**Mean nearest-neighbour distance, ionisation energy and minimum direct gap, films with (001) faces that contain iodine**

9 films with (001) faces that contain iodine. Columns: mean nearest-neighbour distance, ionisation energy and minimum direct gap. Values calculated with PBEsol, run in VASP 6.6.1.

| crystal | crystal structure | film | mean nearest-neighbour distance (Å) | ionisation energy (eV) | minimum direct gap (eV) |
|---|---|---|---|---|---|
| NaIO4(001) | I4_1/a | 8.8 Å | 1.902 | 8.24 | 2.1 |
| Cd2P3I(001) | C2/c | 3.7 Å | 2.428 | 4.91 | 1.4 |
| PtI2(001) | P2_1/c | 10.0 Å | 2.597 | 5.73 | 0.6 |
| Li3Cu2I5(001) | – | 15 Å, Cu at the surface | 2.747 | 5.01 | 1.7 |
| LiI(001) | – | 15 Å, Li at the surface | 2.877 | 5.98 | 4.3 |
| Li3Ag2I5(001) | – | 15 Å, Ag at the surface | 2.925 | 5.04 | 2.4 |
| Na2Li3I5(001) | – | 15 Å, Na at the surface | 2.947 | 5.60 | 4.1 |
| CaI2(001) | Pnnm | 6.8 Å | 3.005 | 5.83 | 3.4 |
| KI(001) | rock salt | 10.5 Å | 3.481 | 5.70 | 4.0 |

- Crystals with a larger mean nearest-neighbour distance mostly have a larger minimum direct gap as well.
- CaI2(001) and LiI(001) go against the trend. Mean nearest-neighbour distance: 3.005 Å and 2.877 Å. Minimum direct gap: 3.4 eV and 4.3 eV, so the minimum direct gap of CaI2(001) is smaller.
- Similar mean nearest-neighbour distance, different minimum direct gap: LiI(001) (2.877 Å, 4.3 eV) and Li3Ag2I5(001) (2.925 Å, 2.4 eV).
- KI(001) has the largest mean nearest-neighbour distance in the table, 3.481 Å. NaIO4(001) has the smallest, 1.902 Å.